# Crystals that contain rhodium: mean nearest-neighbour distance, shear modulus, transverse speed of sound and elastic constant C11

For 9 crystals that contain rhodium, PBE calculations in VASP 6.6.1 yield the mean nearest-neighbour distance, shear modulus, transverse speed of sound and elastic constant C11 shown in the table.

```
crystal             mean nearest-neighbour distance (Å)  shear modulus (GPa)  transverse speed of sound (km/s)  C11 (GPa)
Pd3Rh (Cu3Au type)                               2.7661                67.80                             2.406     243.10
AlAgRhRu (F-43m)                                 2.6770                58.85                             2.486     217.55
AlRh (P3m1)                                      2.5021                57.91                             2.812     239.54
Al3Rh (Cu3Au type)                               2.7394                45.33                             2.938     203.83
MnRh (CsCl type)                                 2.6263                84.43                             2.997     264.03
RhW (P4/mmm)                                     2.7549               156.46                             3.133     601.39
TaMnAlRh (F-43m)                                 2.6383               114.90                             3.271     372.04
TaRh3 (Cu3Au type)                               2.7520               152.92                             3.330     412.78
Co2RhRu (P4/mmm)                                 2.5761               133.24                             3.517     432.91
```

Crystals with a higher transverse speed of sound mostly have a higher elastic constant C11 as well. Al3Rh and Pd3Rh go the other way. Al3Rh has the higher transverse speed of sound, 2.938 km/s against 2.406 km/s, and still its elastic constant C11 is lower, 203.83 GPa against 243.10 GPa. The transverse speed of sound ranges from 2.406 km/s for Pd3Rh up to 3.517 km/s for Co2RhRu.